Maximum zone-centre phonon frequency without LO shift and mean nearest-neighbour distance of crystals of two elements

Calculations with MACE-MPA-0 in MACE 0.3.16 yielded the maximum zone-centre phonon frequency without LO shift and mean nearest-neighbour distance of 11 crystals of two elements, which are listed below.

| crystal | structure | max. phonon at Γ, no LO shift (cm⁻¹) | mean nearest-neighbour distance (Å) |
|---|---|---|---|
| WO3 | Cmcm | 866.47 | 1.8797 |
| PtP2 | C2/c | 460.77 | 2.2638 |
| Be2Ge | antifluorite | 404.73 | 2.3128 |
| Rh2S3 | R-3c | 304.54 | 2.3796 |
| Mg2Pd | P6_222 | 265.73 | 2.7560 |
| Mg7Mn | Fm-3m | 252.65 | 3.1193 |
| V7Cu | I4/mmm | 233.41 | 2.5466 |
| InNi3 | Cu3Au type | 231.04 | 2.6447 |
| TaP | WC type | 219.36 | 2.5170 |
| ZrSe2 | P4_2/nmc | 199.96 | 2.6965 |
| GdSn3 | Cu3Au type | 122.77 | 3.3405 |

Of all entries, GdSn3 shows the largest mean nearest-neighbour distance, 3.3405 Å, and WO3 the smallest, 1.8797 Å. The data indicate an inverse tendency: where the mean nearest-neighbour distance is larger, the maximum zone-centre phonon frequency without LO shift is mostly lower. Not all crystals follow this pattern. The mean nearest-neighbour distance is larger for Mg2Pd (2.7560 Å) than for TaP (2.5170 Å), whereas the maximum zone-centre phonon frequency without LO shift of Mg2Pd (265.73 cm⁻¹) is higher than that of TaP (219.36 cm⁻¹). Mg7Mn and InNi3 likewise do not follow the tendency. With 3.1193 Å, the mean nearest-neighbour distance of Mg7Mn is larger than the 2.6447 Å of InNi3, but its maximum zone-centre phonon frequency without LO shift (252.65 cm⁻¹) is higher than that of InNi3 (231.04 cm⁻¹).